### Mean nearest-neighbour distance, electron affinity, surface energy and minimum direct gap of films that contain calcium

Here we collect the mean nearest-neighbour distance, electron affinity, surface energy and minimum direct gap of 17 films that contain calcium. Every value was calculated with PBEsol, using the unnamed code.

<table>
<tr><th>crystal</th><th>crystal structure</th><th>film</th><th>mean nearest-neighbour distance (Å)</th><th>electron affinity (eV)</th><th>surface energy (J/m²)</th><th>minimum direct gap (eV)</th></tr>
<tr><td>SrCaSb(100)</td><td>I4/mmm</td><td>4.8 Å</td><td>3.1815</td><td>2.2</td><td>0.6</td><td>0.36</td></tr>
<tr><td>SrCaTe2(110)</td><td>P4/mmm</td><td>9.7 Å</td><td>3.1725</td><td>2.8</td><td>0.3</td><td>1.70</td></tr>
<tr><td>SrCaCd4Sb4(010)</td><td>C2/m</td><td>9.4 Å</td><td>2.9040</td><td>3.4</td><td>0.5</td><td>0.71</td></tr>
<tr><td>CaCdGeP2(11-20)</td><td>P6_3mc</td><td>4.0 Å</td><td>2.4346</td><td>3.9</td><td>0.6</td><td>0.70</td></tr>
<tr><td>Ca2NCl(11-20)</td><td>R-3m</td><td>9.0 Å</td><td>2.4192</td><td>1.8</td><td>1.0</td><td>1.22</td></tr>
<tr><td>CaZnBiF(100)</td><td>P4/nmm</td><td>4.2 Å</td><td>2.4076</td><td>2.9</td><td>0.4</td><td>0.16</td></tr>
<tr><td>CaCu2S2(11-20)</td><td>P-3m1</td><td>7.7 Å</td><td>2.3451</td><td>2.7</td><td>0.7</td><td>1.26</td></tr>
<tr><td>SrCa2F6(10-10)</td><td>P-3m1</td><td>13.6 Å</td><td>2.2855</td><td>1.3</td><td>0.7</td><td>5.90</td></tr>
<tr><td>CaF2(311)</td><td>fluorite</td><td>6.5 Å</td><td>2.1550</td><td>1.8</td><td>0.9</td><td>6.31</td></tr>
<tr><td>CaZnO2(11-20)</td><td>R-3m</td><td>4.8 Å</td><td>2.1014</td><td>3.0</td><td>1.5</td><td>1.18</td></tr>
<tr><td>Ca2VN3(001)</td><td>C2/c</td><td>5.7 Å</td><td>1.9446</td><td>2.8</td><td>1.2</td><td>1.57</td></tr>
<tr><td>SrCaTi2O6(100)</td><td>I-42m</td><td>5.4 Å</td><td>1.9421</td><td>2.4</td><td>0.9</td><td>3.31</td></tr>
<tr><td>CaWO4(101)</td><td>I4_1/a</td><td>14.2 Å</td><td>1.8818</td><td>2.0</td><td>0.6</td><td>4.18</td></tr>
<tr><td>Ca2PN3(001)</td><td>Cmce</td><td>11.2 Å</td><td>1.8741</td><td>1.6</td><td>1.2</td><td>2.65</td></tr>
<tr><td>CaRu2O6(11-20)</td><td>P-31m</td><td>5.2 Å</td><td>1.8639</td><td>4.4</td><td>0.8</td><td>0.25</td></tr>
<tr><td>CaC2(001)</td><td>I4/mmm</td><td>9.5 Å</td><td>1.6811</td><td>4.5</td><td>0.7</td><td>1.56</td></tr>
<tr><td>CaSO4(100)</td><td>Cmcm</td><td>3.5 Å</td><td>1.6318</td><td>2.0</td><td>0.4</td><td>5.22</td></tr>
</table>

Looking down the minimum direct gap column, the largest value belongs to CaF2(311) (6.31 eV) and the smallest to CaZnBiF(100) (0.16 eV). On the whole, crystals with a larger minimum direct gap have a smaller electron affinity, though not every pair follows this.

Not every crystal fits, though. CaC2(001) has a larger minimum direct gap than SrCaSb(100) (1.56 eV against 0.36 eV), yet a larger electron affinity (4.5 eV against 2.2 eV). Compare Ca2VN3(001) with CaC2(001): the minimum direct gap is almost equal, 1.57 eV against 1.56 eV, while the electron affinity is 2.8 eV against 4.5 eV. The mean minimum direct gap is 4.12 eV among the 3 crystals that contain fluorine, compared with 1.85 eV among the rest.